This screening covers 16 crystals that contain zinc. For each crystal, the band gap, density and mean nearest-neighbour distance were computed at the PBEsol+D3(BJ) level using GPAW 26.7.0.

| crystal | structure | band gap (eV) | density (g/cm³) | mean nearest-neighbour distance (Å) |
|---|---|---|---|---|
| ZnS | P6_3mc | 2.223 | 4.3 | 2.297 |
| ZnGa2S4 | P-42m | 2.087 | 4.0 | 2.297 |
| MgZnO2 | R3m | 1.650 | 4.3 | 1.957 |
| MgZnO2 | P-6m2 | 1.225 | 4.6 | 1.994 |
| Zn2TeSe | P-4m2 | 1.025 | 5.8 | 2.476 |
| ZnSnP2 | I-42d | 0.947 | 4.7 | 2.376 |
| ZnCdSe2 | P3m1 | 0.731 | 5.7 | 2.465 |
| ZnCd3Se4 | P-43m | 0.703 | 5.8 | 2.494 |
| ZnO | zinc blende | 0.613 | 5.8 | 1.959 |
| Zn4TeSe3 | P3m1 | 0.590 | 5.7 | 2.435 |
| Cu2ZnSnSe4 | I-4 | 0.000 | 5.9 | 2.397 |
| ZnCdHgSe3 | P3m1 | 0.000 | 6.7 | 2.515 |
| SrZn5 | P6/mmm | 0.000 | 6.8 | 2.659 |
| ZnSnN2 | P-6m2 | 0.000 | 6.2 | 1.970 |
| LaZn5 | P6/mmm | 0.000 | 7.7 | 2.650 |
| Mg3Zn3Se4O2 | R32 | 0.000 | 4.6 | 2.261 |

There is an inverse tendency between band gap and density. Crystals with a larger band gap mostly show a lower density. The trend does not hold for Zn2TeSe and Mg3Zn3Se4O2. Zn2TeSe has a larger band gap than Mg3Zn3Se4O2 (1.025 eV and 0.000 eV). Its density of 5.8 g/cm³ is still higher than the 4.6 g/cm³ of Mg3Zn3Se4O2.